Listed: 13 films that contain arsenic, with their mean nearest-neighbour distance and surface energy from PET-MAD-S 1.6 calculations in UPET.

```
crystal             crystal structure    film  mean nearest-neighbour distance (Å)  surface energy (J/m²)
Mg2AsCl(11-20)                    R3m   8.7 Å                                2.473                  0.348
GaInSbAs(100)                    Pmm2  19.7 Å                                2.598                  0.472
InAs(110)                 zinc blende   4.4 Å                                2.593                  0.486
CuAsS(010)                       Pnma   7.7 Å                                2.242                  0.504
Al3Ga2Sb4As(11-20)                R3m   4.3 Å                                2.550                  0.525
In2SbAs(11-20)                    R3m   6.6 Å                                2.679                  0.526
In3AsP2(100)                   I4/mmm   7.8 Å                                2.628                  0.632
Ga3In2As5(11-20)                  R3m   6.2 Å                                2.498                  0.641
Al2GaIn2As5(11-20)                R3m   6.2 Å                                2.495                  0.706
Ga2AsP(11-20)                     R3m   6.0 Å                                2.364                  0.802
AlAs(110)                 zinc blende  12.0 Å                                2.438                  0.833
BaRu2As2(101)                  I4/mmm   7.9 Å                                2.591                  1.332
MoAs(100)                        Pnma   9.1 Å                                2.542                  2.263
```

Surface energy: maximum 2.263 J/m² (MoAs(100)), minimum 0.348 J/m² (Mg2AsCl(11-20)). Mean nearest-neighbour distance and surface energy appear unrelated in these data. Though Al3Ga2Sb4As(11-20) and MoAs(100) differ little in mean nearest-neighbour distance (2.550 Å against 2.542 Å), their surface energies differ clearly (0.525 J/m² against 2.263 J/m²).